For this part of the report we calculated the minimum optical phonon frequency, density and maximum zone-centre phonon frequency without LO shift of 9 crystals that contain lead using SevenNet-l3i5 in SevenNet, and the results are collected in the table.

```
crystal,structure,min. optical phonon at Γ (cm⁻¹),density (g/cm³),"max. phonon at Γ, no LO shift (cm⁻¹)"
YNbPb2O6,P4/mmm,-309.33,7.5,763.1
SrPb2TeO6,Fm-3m,-202.56,7.6,746.8
ZnCu2PbO4,P-3m1,27.60,6.5,722.7
Hf2SnPb3O9,P4/mmm,-103.18,9.6,717.7
Si11Pb,P3m1,36.84,3.2,461.4
CdPbP2,P-4m2,53.28,5.6,270.1
Sc2ZnPb,P4/mmm,74.00,7.0,161.9
CdPbSe2,R3m,18.17,5.7,159.8
Cs2Pb3Bi,R-3m,-64.36,7.6,60.1
```

In general, the density goes down as the minimum optical phonon frequency goes up, although not in every case. One case that goes against this is Hf2SnPb3O9 compared with YNbPb2O6. With a minimum optical phonon frequency of -103.18 cm⁻¹ against -309.33 cm⁻¹, Hf2SnPb3O9 has the higher minimum optical phonon frequency, but its density of 9.6 g/cm³ is higher than the 7.5 g/cm³ of YNbPb2O6. Likewise, for Sc2ZnPb and Si11Pb the minimum optical phonon frequency is higher for Sc2ZnPb (74.00 cm⁻¹ against 36.84 cm⁻¹), but the density does not go along with it: 7.0 g/cm³ for Sc2ZnPb is higher than 3.2 g/cm³ for Si11Pb. On average, the density is 7.8 g/cm³ for the 4 crystals that contain oxygen and 5.8 g/cm³ for the rest. In the phonon table, a negative frequency stands for an imaginary one, which means the structure is not stable in this form.